**Computed minimum direct gaps of crystals that contain silicon**

The table summarizes the minimum direct gaps computed for 6 crystals that contain silicon, using the optB88-vdW method as implemented in VASP. Structural relaxation was performed separately, using r2SCAN, before the properties were computed. Unlike the other quantities, the mean atomic mass is fixed by the chemical formula and requires no calculation.

| crystal | structure | mean atomic mass (u) | minimum direct gap (eV) |
|---|---|---|---|
| Si11Ge | P3m1 | 32 | 0.981 |
| SiGe | wurtzite | 50 | 0.487 |
| TiSiC2 | P3m1 | 25 | 1.403 |
| Si3Ge5 | P3m1 | 56 | 0.341 |
| HfSiO4 | P-6m2 | 45 | 4.520 |
| SiGe | C2/m | 50 | 0.516 |

The largest minimum direct gap is found for HfSiO4 (4.520 eV), the smallest for Si3Ge5 (0.341 eV). In most cases, the minimum direct gap is smaller where the mean atomic mass is higher. This tendency is not followed by HfSiO4 and Si11Ge. Although the mean atomic mass of HfSiO4 is higher (45 u against 32 u), its minimum direct gap of 4.520 eV is larger than the 0.981 eV of Si11Ge.